The table lists the lattice parameter a and formation energy of 12 crystals of space group P-43m that contain oxygen, as calculated with MACE-MPA-0 in MACE.

| crystal | a (Å) | formation energy (eV/atom) |
|---|---|---|
| MgZn3O4 | 4.622 | -1.87 |
| Cu4SO | 4.628 | -0.27 |
| Cu4SeO | 4.739 | -0.18 |
| NaLi7O4 | 4.793 | -1.78 |
| Au4SO | 5.003 | -0.03 |
| TiNb3O8 | 5.060 | -2.62 |
| Ag4SO | 5.134 | -0.16 |
| Zr3TiO8 | 5.143 | -3.41 |
| La3ZnO4 | 5.675 | -2.64 |
| MgIn4P4O | 5.937 | 0.02 |
| K7LiO4 | 6.358 | -1.09 |
| CsRb7O4 | 6.878 | -0.99 |

No consistent connection is found here between lattice parameter a and formation energy. The largest lattice parameter a in the table is found for CsRb7O4 (6.878 Å), the smallest for MgZn3O4 (4.622 Å).